A table of change in volume per atom, substitution energy and distance to the site's neighbours for cadmium-doped crystals

I calculated the change in volume per atom, substitution energy and distance to the site's neighbours of 17 cadmium-doped crystals with PET-OMat-S, using UPET, and the values are collected below.

```
crystal     crystal structure                      defect  change in volume (%)  substitution energy (eV)  mean distance to neighbours (Å)
Sc2AlInO6                  R3  Cd-doped, cell of 40 atoms                   3.7                      6.06                            2.290
AlAsN2O                    Cc  Cd-doped, cell of 30 atoms                   3.6                      5.47                            2.173
AlN               zinc blende  Cd-doped, cell of 54 atoms                   2.1                      5.45                            2.177
Sc2GaIn3N6               P4mm  Cd-doped, cell of 48 atoms                   0.8                      5.29                            2.437
AlFeCo2               Heusler  Cd-doped, cell of 32 atoms                   1.7                      2.61                            2.561
AlInO3                    R32  Cd-doped, cell of 40 atoms                   0.7                      2.13                            2.338
Li2AuP               P6_3/mmc  Cd-doped, cell of 32 atoms                   1.8                      1.63                            2.888
AlInCu2O4                R-3m  Cd-doped, cell of 32 atoms                   0.2                      1.62                            2.234
Sc3InN4                  Pmmm  Cd-doped, cell of 32 atoms                   0.4                      1.35                            2.378
ScInN2                 P4/mmm  Cd-doped, cell of 32 atoms                   0.4                      1.29                            2.371
Al4CuIr                  I422  Cd-doped, cell of 24 atoms                   2.5                      0.75                            3.095
GaIn2AsP2                P3m1  Cd-doped, cell of 36 atoms                  −0.1                      0.70                            2.568
Ti2Zn                  I4/mmm  Cd-doped, cell of 27 atoms                   1.6                      0.60                            2.895
GaIn4Sb5                  R3m  Cd-doped, cell of 30 atoms                  −0.4                      0.41                            2.830
CsBi2             cubic Laves  Cd-doped, cell of 24 atoms                  −0.1                      0.27                            3.528
MgIn2                  I4/mmm  Cd-doped, cell of 27 atoms                   0.7                      0.19                            3.250
InSb                     Cmcm  Cd-doped, cell of 24 atoms                  −0.2                      0.04                            3.156
```

In general, where the distance to the site's neighbours is larger, the substitution energy tends to be lower. An exception to this tendency: Cd-doped Sc2GaIn3N6 has a distance to the site's neighbours of 2.437 Å, above the 2.234 Å of Cd-doped AlInCu2O4, but its substitution energy (5.29 eV) is higher than that of Cd-doped AlInCu2O4 (1.62 eV). I find a further exception in Cd-doped ScInN2 and Cd-doped AlFeCo2. For Cd-doped ScInN2 I get a distance to the site's neighbours of 2.371 Å and a substitution energy of 1.29 eV, whereas Cd-doped AlFeCo2, with the larger distance to the site's neighbours of 2.561 Å, has a substitution energy of 2.61 eV, which is higher. The defects are neutral, and their energies refer to atoms exchanged with the pure elements.